Consider the following 10 crystals of four elements. Their formation energy and net spin moment per atom were calculated using Quantum ESPRESSO 7.5 at the PBEsol level, and the results are given in the table. Unlike the other columns, the mean atomic mass needs no calculation beyond the formula itself.

\begin{tabular}{lrrrr}
\hline
crystal & structure & formation energy (eV/atom) & mean atomic mass (u) & net moment per atom (μB) \\
\hline
Fe2CoCu3Pt2 & Pmm2 & -0.028 & 94 & 1.1 \\
Cr2AlSbSe6 & R3 & -0.475 & 73 & 0.6 \\
RuPbSeO3 & Amm2 & -0.649 & 73 & 0.2 \\
FeCoCuPd & Pmmm & 0.051 & 71 & 1.2 \\
Cs6ZnCoCl10 & I-42m & -1.712 & 71 & 0.2 \\
La2FeBiO6 & R-3 & -2.298 & 64 & 0.5 \\
BaZrFe2O6 & P4/mmm & -2.065 & 44 & 0.5 \\
Ca2NiWO6 & Fm-3m & -2.284 & 42 & 0.2 \\
ScGaCuO4 & R3m & -2.076 & 35 & 0.1 \\
VZnCrO4 & Imma & -2.011 & 33 & 0.1 \\
\hline
\end{tabular}

The mean atomic mass and the formation energy broadly rise together: the crystals with a higher mean atomic mass are, for the most part, those with a higher formation energy. This does not hold for every pair. Although the mean atomic mass of La2FeBiO6 (64 u) is higher than that of VZnCrO4 (33 u), the formation energy of La2FeBiO6 is lower: −2.298 eV/atom against −2.011 eV/atom. Of all the crystals listed, FeCoCuPd has the highest formation energy (0.051 eV/atom) and La2FeBiO6 the lowest (−2.298 eV/atom). If we group together the 6 crystals that contain oxygen, their formation energies average −1.897 eV/atom. The other crystals average −0.541 eV/atom.

Whether all of these crystals can actually be made is not something these calculations reveal, and some have so far existed only on paper.